**Table of mean nearest-neighbour distance and formation energy for crystals that contain copper**

Mean nearest-neighbour distance and formation energy, calculated with PET-OMat-S in UPET 0.3.1, for 19 crystals that contain copper. Values are below.

```
crystal                    mean nearest-neighbour distance (Å)  formation energy (eV/atom)
Cu2AuSn (P3m1)                                           2.632                        0.18
Cu3Pb (R-3m)                                             2.635                        0.13
Ni3Cu3Ir2 (P2/c)                                         2.516                        0.08
Cu3Ag3Sn2 (P2_1/m)                                       2.692                        0.02
MnFeNi3Cu3 (P-4m2)                                       2.528                        0.02
CuPdSiGe3 (R3m)                                          2.500                       -0.02
Zr4Ti4Cu3Ag (I4mm)                                       2.773                       -0.05
Al5Cu2IrRu (Pmm2)                                        2.482                       -0.06
Zn7Cu3 (C2)                                              2.608                       -0.07
Mn2NiCuSb2 (R3m)                                         2.571                       -0.07
Ni3Cu3Sn2 (Pmm2)                                         2.593                       -0.08
Ni2Cu3Pd4Sn3 (P3m1)                                      2.605                       -0.23
BaCuH3 (cubic perovskite)                                2.131                       -0.28
Al3CuAs2Te2 (P-4m2)                                      2.525                       -0.40
Al3Cu2Ir (Cmmm)                                          2.580                       -0.46
NaCuTe (P4/nmm)                                          2.871                       -0.49
ScMn2CuS4 (P4/mmm)                                       2.333                       -0.55
La2CuPdSi4 (Amm2)                                        2.616                       -0.56
Rb4CuPBr3 (P-6m2)                                        3.136                       -1.19
```

Sorting by formation energy says little about mean nearest-neighbour distance here.